# Crystals of three elements compared by formation energy, density and volume per atom

Using WC in GPAW, we obtained the formation energy, density and volume per atom of 10 crystals of three elements. The table shows them. The column for mean atomic mass is derived from the formula rather than calculated.

```
crystal   structure  formation energy (eV/atom)  density (g/cm³)  mean atomic mass (u)  volume per atom (Å³)
Cd2HgF6       P-3m1                     −1.9002            7.439                 59.93                 13.38
Ca2MgSe3      P-3m1                     −1.7854            3.999                 56.90                 23.63
SrAg2Se2      P-3m1                     −0.8598            6.433                 92.26                 23.81
Al3PtRu2     P4/mmm                     −0.8029            9.741                 79.69                 13.59
KCaBi        P4/nmm                     −0.7270            3.994                 96.05                 39.93
ZrMoC2       P4/mmm                     −0.4128            7.755                 52.80                 11.30
Mo6As5P       P-62m                     −0.3534            8.668                 81.77                 15.67
KZnBi        P4/nmm                     −0.2570            5.775                104.49                 30.04
Ga3Sb2P       I-4m2                     −0.1614            5.210                 80.61                 25.69
TaMoC2          P-6                     −0.0109           10.998                 75.23                 11.36
```

The volume per atom is largest for KCaBi, at 39.93 Å³, and smallest for ZrMoC2, at 11.30 Å³. In most cases, a larger volume per atom goes with a higher mean atomic mass. Compare Ca2MgSe3 with Al3PtRu2. The volume per atom of Ca2MgSe3 is larger, at 23.63 Å³ against 13.59 Å³. But its mean atomic mass is lower, at 56.90 u against 79.69 u. The mean volume per atom is 12.78 Å³ among the 3 crystals that contain molybdenum and 24.30 Å³ among the remaining ones. ZrMoC2 and TaMoC2 have nearly the same volume per atom, 11.30 Å³ and 11.36 Å³. Their mean atomic masses differ clearly: 52.80 u and 75.23 u.